Here we collect 9 crystals with the fcc structure. For each one the table gives the lattice parameter a, shear modulus and transverse speed of sound, calculated with r2SCAN using the unnamed code.

| crystal | a (Å) | shear modulus (GPa) | transverse speed of sound (km/s) |
|---|---|---|---|
| Ca | 5.5668 | 8.96 | 2.41 |
| Y | 5.0981 | 17.57 | 1.99 |
| Sc | 4.6488 | 17.93 | 2.45 |
| Zr | 4.5342 | 33.93 | 2.29 |
| Hf | 4.4750 | 50.17 | 1.95 |
| Re | 3.8937 | 202.51 | 3.11 |
| Ir | 3.8453 | 242.18 | 3.26 |
| Rh | 3.7996 | 165.93 | 3.63 |
| Cu | 3.5756 | 57.58 | 2.50 |

- If you compare pairs of crystals, the one with the larger lattice parameter a mostly has the lower shear modulus.
- Compare Re with Cu: Re has a larger lattice parameter a (3.8937 Å versus 3.5756 Å), and still its shear modulus of 202.51 GPa is higher than the 57.58 GPa of Cu.
- Ir comes out on top in shear modulus, at 242.18 GPa, while Ca sits at the bottom with 8.96 GPa.